**Calculated Fermi velocities of crystals that contain nitrogen**

The following table gives Fermi velocities for 16 crystals that contain nitrogen. The values were obtained with r2SCAN, as implemented in VASP. Mean atomic masses are obtained from the chemical formula, not from the calculations.

```
crystal          mean Fermi velocity (×10⁵ m/s)  mean atomic mass (u)
Ga2PN (P-3m1)                              9.32                    46
ZrNbN2 (R-3m)                              8.41                    53
ZrHfN2 (R-3m)                              8.35                    74
In2TeN (R-3m)                              8.03                    93
HfWCN (R3m)                                6.71                    97
ZrHfN2 (R3m)                               6.59                    74
TiAlN2 (P4/mmm)                            6.56                    26
TaAlN2 (P-3m1)                             5.43                    59
ZnSiN2 (P-6m2)                             5.16                    30
TaN (NiAs type)                            5.07                    97
HfVN2 (R-3m)                               4.33                    64
ZrVCN (R3m)                                4.07                    42
TaNbN2 (P3m1)                              3.28                    75
TaRuCN (P3m1)                              3.14                    77
TiNbN2 (Pmm2)                              2.85                    42
TiNbN2 (P-6m2)                             2.36                    42
```

The highest Fermi velocity belongs to Ga2PN (9.32 ×10⁵ m/s). The lowest belongs to TiNbN2 (P-6m2) (2.36 ×10⁵ m/s). Within this set, knowing the mean atomic mass of a crystal says little about its Fermi velocity.